**Calculated lattice parameter a and density of crystals of the Cu3Au type**

We calculate the lattice parameter a and density of 9 crystals of the Cu3Au type. We use PBE and run the calculations in Quantum ESPRESSO. The table below shows the results. Mean atomic mass is a property of the formula. It is not an output of the calculations.

\begin{tabular}{lrrr}
\hline
crystal & a (Å) & density (g/cm³) & mean atomic mass (u) \\
\hline
CaLi3 & 4.765 & 0.9 & 15 \\
Hf3Ti & 4.400 & 11.4 & 146 \\
AlCu3 & 3.684 & 7.2 & 54 \\
Ba3Ca & 6.172 & 3.2 & 113 \\
ZrHg3 & 4.450 & 13.1 & 173 \\
AgSn3 & 4.672 & 7.6 & 116 \\
AlNi3 & 3.566 & 7.4 & 51 \\
Ti3Al & 4.051 & 4.3 & 43 \\
YTl3 & 4.769 & 10.7 & 176 \\
\hline
\end{tabular}

At the top of the density scale stands ZrHg3, with 13.1 g/cm³. At the bottom stands CaLi3, with 0.9 g/cm³. As a rule, a higher density comes with a higher mean atomic mass. The rule is a tendency, not a law.

An exception is AlNi3 against Ba3Ca. Its density is higher (7.4 g/cm³ against 3.2 g/cm³), yet its mean atomic mass is lower (51 u against 113 u). The atoms of Ba3Ca are heavier, yet Ba3Ca is the less dense crystal. They take up more room: 58.77 Å³ per atom against 11.34 Å³ for AlNi3. Density is mean atomic mass over volume per atom, so the larger volume decides the matter.

PBE tends to overestimate volumes slightly. As a result, its densities are slightly too low.